# The shear modulus, density and longitudinal speed of sound of crystals that contain niobium from calculation

The table lists the calculated shear modulus, density and longitudinal speed of sound of 6 crystals that contain niobium, obtained with PBE in CP2K 2026.2.

```
crystal                shear modulus (GPa)  density (g/cm³)  longitudinal speed of sound (km/s)
Li2NbAgS4 (P-42m)                     8.06            2.531                                3.13
NbPtSi (half-Heusler)                28.21            9.634                                4.72
NbBiO4 (Cmmm)                        53.80            6.919                                5.63
HfNbO4 (C2/m)                        51.60            6.610                                6.08
NbAg3S4 (P-43m)                      11.63            3.952                                3.09
NbW (CsCl type)                      78.20           13.577                                5.00
```

Where the density is higher, the shear modulus is mostly higher as well. One exception is NbPtSi, whose density (9.634 g/cm³) is higher than that of NbBiO4 (6.919 g/cm³) while its shear modulus (28.21 GPa) is lower than that of NbBiO4 (53.80 GPa).